Calculated formation energy and density of states near the Fermi level for 13 crystals that contain nitrogen are tabulated here. Method: LDA, program: CP2K.

```json
[
  {"crystal": "Ga2SbN", "structure": "P3m1", "formation energy (eV/atom)": -0.18, "DOS within 0.2 eV of the Fermi level (states/eV per atom)": 0.35},
  {"crystal": "ZrMoN2", "structure": "P-3m1", "formation energy (eV/atom)": -1.31, "DOS within 0.2 eV of the Fermi level (states/eV per atom)": 0.32},
  {"crystal": "ZrTiN", "structure": "Pmn2_1", "formation energy (eV/atom)": -1.59, "DOS within 0.2 eV of the Fermi level (states/eV per atom)": 0.51},
  {"crystal": "Al3BSb2N2", "structure": "Pm", "formation energy (eV/atom)": -0.47, "DOS within 0.2 eV of the Fermi level (states/eV per atom)": 0.25},
  {"crystal": "GaBSbN", "structure": "R3m", "formation energy (eV/atom)": -0.08, "DOS within 0.2 eV of the Fermi level (states/eV per atom)": 0.12},
  {"crystal": "MoN", "structure": "NiAs type", "formation energy (eV/atom)": -0.84, "DOS within 0.2 eV of the Fermi level (states/eV per atom)": 0.45},
  {"crystal": "ZrTi2N", "structure": "Cmmm", "formation energy (eV/atom)": -1.27, "DOS within 0.2 eV of the Fermi level (states/eV per atom)": 0.45},
  {"crystal": "Ga4InSbN4", "structure": "R3m", "formation energy (eV/atom)": -0.36, "DOS within 0.2 eV of the Fermi level (states/eV per atom)": 0.11},
  {"crystal": "VN", "structure": "NiAs type", "formation energy (eV/atom)": -1.57, "DOS within 0.2 eV of the Fermi level (states/eV per atom)": 0.46},
  {"crystal": "TiMo3C2N2", "structure": "P-3m1", "formation energy (eV/atom)": -0.82, "DOS within 0.2 eV of the Fermi level (states/eV per atom)": 0.29},
  {"crystal": "AlB3P2N2", "structure": "P3m1", "formation energy (eV/atom)": -0.35, "DOS within 0.2 eV of the Fermi level (states/eV per atom)": 0.23},
  {"crystal": "Al2GaSb2N", "structure": "Cm", "formation energy (eV/atom)": -0.33, "DOS within 0.2 eV of the Fermi level (states/eV per atom)": 0.12},
  {"crystal": "GaN", "structure": "WC type", "formation energy (eV/atom)": 0.14, "DOS within 0.2 eV of the Fermi level (states/eV per atom)": 0.28}
]
```

The density of states near the Fermi level spans 0.11 states/eV per atom (Ga4InSbN4) to 0.51 states/eV per atom (ZrTiN). The formation energy tends to fall as the density of states near the Fermi level rises, with some exceptions. The comparison between GaN and Ga4InSbN4 breaks the pattern. The density of states near the Fermi level is 0.28 states/eV per atom for GaN and 0.11 states/eV per atom for Ga4InSbN4, but the formation energy of GaN, 0.14 eV/atom, is higher than the −0.36 eV/atom found for Ga4InSbN4. Crystals that contain antimony, 5 in all, show a mean density of states near the Fermi level of 0.19 states/eV per atom. For the others the mean is 0.37 states/eV per atom.